### Outward shift of the neighbours and maximum shift of a host atom of point defects in crystals that contain carbon, calculated values

For 13 point defects in crystals that contain carbon, the outward shift of the neighbours and maximum shift of a host atom were computed with PET-OMAD-S in UPET 0.3.1. The table shows them.

| crystal | crystal structure | defect | mean outward shift of neighbours (Å) | max. shift of a host atom (Å) |
|---|---|---|---|---|
| ZrHf3C4 | Pmmm | Hf-on-Zr antisite, cell of 32 atoms | -0.01 | 0.01 |
| ZrHfC2 | R-3m | Zr-on-Hf antisite, cell of 28 atoms | 0.01 | 0.01 |
| V2AlC | P6_3/mmc | V vacancy, cell of 31 atoms | -0.01 | 0.06 |
| Ti3NbAl2C2 | P3m1 | Al vacancy (next to 6 Al, 3 Nb and 3 Ti), cell of 31 atoms | -0.01 | 0.06 |
| HfNbAlC | P-3m1 | Hf vacancy, cell of 31 atoms | 0.08 | 0.08 |
| TiTaC2 | P4/mmm | C vacancy (next to 2 Ta and 4 Ti), cell of 31 atoms | 0.10 | 0.10 |
| HfTi3CN3 | P4/mmm | N vacancy (next to 6 Ti), cell of 31 atoms | 0.11 | 0.12 |
| TaNb2C3 | I4/mmm | C vacancy (next to 5 Nb and 1 Ta), cell of 29 atoms | 0.10 | 0.13 |
| ScTaC2 | Pmmn | C vacancy (next to 4 Sc and 2 Ta), cell of 31 atoms | 0.08 | 0.14 |
| SiC | P6_3mc | C-on-Si antisite (site 2 of 2), cell of 32 atoms | -0.19 | 0.22 |
| Si4SnC5 | R3m | Sn-on-Si antisite (site 3 of 4), cell of 30 atoms | 0.20 | 0.26 |
| GeC | P6_3mc | C-on-Ge antisite (site 1 of 3), cell of 36 atoms | -0.31 | 0.31 |
| Si2GeSnC2 | P3m1 | C vacancy (next to 4 Si), cell of 23 atoms | -0.25 | 1.32 |

Sorting by outward shift of the neighbours does not sort the maximum shift of a host atom in any recognizable way. The Sn-on-Si antisite in Si4SnC5 has the largest outward shift of the neighbours in the table (0.20 Å). The smallest outward shift of the neighbours belongs to the C-on-Ge antisite in GeC (-0.31 Å).